Table of mean nearest-neighbour distance and surface energy for films that contain iron

Calculated values of mean nearest-neighbour distance and surface energy are tabulated for 11 films that contain iron. The method is SevenNet-0 and the program SevenNet 0.13.0.

| crystal | crystal structure | film | mean nearest-neighbour distance (Å) | surface energy (J/m²) |
|---|---|---|---|---|
| Cr3Fe4(100) | C2/m | 12.4 Å | 2.315 | 2.4 |
| FeNiB2(100) | I-4m2 | 4.4 Å | 1.916 | 2.3 |
| MnFeCo2(110) | P4mm | 5.1 Å | 2.391 | 2.0 |
| FeCo(110) | CsCl type | 11.9 Å | 2.440 | 2.0 |
| FeNi3(100) | I4/mmm | 7.1 Å | 2.456 | 2.0 |
| FeCo3(001) | P2/m | 8.1 Å | 2.413 | 2.0 |
| Fe4Ni(010) | Fmmm | 4.0 Å | 2.323 | 1.5 |
| Fe2SiGe(001) | P2_1 | 4.6 Å | 2.354 | 1.3 |
| Fe2PdPt(110) | Pmmm | 4.3 Å | 2.489 | 1.3 |
| FeSb2(010) | Pnnm | 9.6 Å | 2.532 | 0.9 |
| RbFeNiAs2(100) | I-4m2 | 5.7 Å | 2.480 | 0.8 |

The mean nearest-neighbour distance ranges from 1.916 Å for FeNiB2(100) to 2.532 Å for FeSb2(010). The mean nearest-neighbour distance tends to fall as the surface energy rises. Compare FeNi3(100) with Fe2SiGe(001): the surface energy is 2.0 J/m² and 1.3 J/m² respectively, so FeNi3(100) has the higher surface energy, yet its mean nearest-neighbour distance is larger (2.456 Å against 2.354 Å). The tendency also fails for FeCo(110) and Fe4Ni(010). Although FeCo(110) has the higher surface energy of the two (2.0 J/m², against 1.5 J/m² for Fe4Ni(010)), its mean nearest-neighbour distance is larger: 2.440 Å as opposed to 2.323 Å.